# Computed density and mean nearest-neighbour distance across crystals of space group P2/m

The following values of density and mean nearest-neighbour distance were calculated for 10 crystals of space group P2/m with MACE-MPA-0, using MACE 0.3.16. The mean atomic mass is derived from the formula of each crystal and is not a calculated quantity.

| crystal | mean atomic mass (u) | density (g/cm³) | mean nearest-neighbour distance (Å) |
|---|---|---|---|
| HfTiMo2O8 | 46 | 6.27 | 2.039 |
| HfSi3O8 | 33 | 5.96 | 1.822 |
| TiV2WO8 | 38 | 5.74 | 1.962 |
| NaCr2S4 | 36 | 3.01 | 2.455 |
| PtSnTe4 | 137 | 8.06 | 2.782 |
| ZnFe6Sn | 65 | 7.99 | 2.486 |
| ScCrMo2 | 72 | 7.66 | 2.653 |
| MnFe4Pd5 | 81 | 9.45 | 2.680 |
| ReWMoO9 | 51 | 5.45 | 1.907 |
| Cu2Au3Pd2Si3 | 102 | 10.67 | 2.485 |

The mean atomic mass is mostly higher where the mean nearest-neighbour distance is larger, though not in every case. NaCr2S4 and ReWMoO9 run against this tendency: NaCr2S4 has the larger mean nearest-neighbour distance (2.455 Å against 1.907 Å), yet its mean atomic mass is lower (36 u against 51 u). NaCr2S4 and Cu2Au3Pd2Si3 have nearly the same mean nearest-neighbour distance (2.455 Å and 2.485 Å), but their mean atomic mass differs clearly: 36 u against 102 u. It is not clear from such calculations that all of these crystals can be made, and some of them are purely hypothetical.